Computed densities of states near the Fermi level across crystals of three elements

This table summarizes densities of states near the Fermi level of 14 crystals of three elements, as computed at the LAK level with VASP 6.6.1. Geometry relaxation had been carried out with r2SCAN before these calculations. The formula alone determines the mean atomic mass listed in the table.

| crystal | structure | DOS within 0.2 eV of the Fermi level (states/eV per atom) | mean atomic mass (u) |
|---|---|---|---|
| Al3Cu3Ag2 | C2/m | 0.22 | 61 |
| KHgI3 | cubic perovskite | 0.22 | 124 |
| Hf4TiSi5 | Immm | 0.22 | 90 |
| Co2NiSi6 | I4/mmm | 0.23 | 38 |
| Zr2AlC | P6_3/mmc | 0.29 | 55 |
| In2TeN | R-3m | 0.30 | 93 |
| LaGa3Pd2 | P6/mmm | 0.38 | 93 |
| TiNb2N3 | P-3m1 | 0.44 | 46 |
| TaSbSe5 | I4mm | 0.44 | 100 |
| InSiPb | P6_3/mmc | 0.49 | 117 |
| RuBiO3 | cubic perovskite | 0.57 | 72 |
| Cr2AlC | P6_3/mmc | 0.64 | 36 |
| Ti2TaAl6 | C222 | 0.96 | 49 |
| Rb2TaBr6 | Fm-3m | 1.04 | 92 |

A mean density of states near the Fermi level of 0.81 states/eV per atom is found for the 3 crystals that contain tantalum. The remaining crystals average 0.36 states/eV per atom. No clear relation between density of states near the Fermi level and mean atomic mass is apparent in this table.